Band gap and mean nearest-neighbour distance for a set of single layers that contain fluorine

I calculated the band gap and mean nearest-neighbour distance of 7 single layers that contain fluorine with r2SCAN, using VASP, and collected the results in the table below.

```
crystal	band gap (eV)	mean nearest-neighbour distance (Å)
NaF2	0.000	2.091
InF	2.128	2.304
Mg2Br3F	3.063	2.474
PbBrF	3.490	2.749
BiOF	4.273	2.415
RbF	5.536	2.764
KF	5.934	2.599
```

Of all the crystals here, RbF has the largest mean nearest-neighbour distance (2.764 Å) and NaF2 the smallest mean nearest-neighbour distance (2.091 Å). Most crystals with a larger band gap also come out with a larger mean nearest-neighbour distance. This does not hold for BiOF and Mg2Br3F: BiOF has the larger band gap of the two, 4.273 eV against 3.063 eV, and still the smaller mean nearest-neighbour distance, 2.415 Å against 2.474 Å.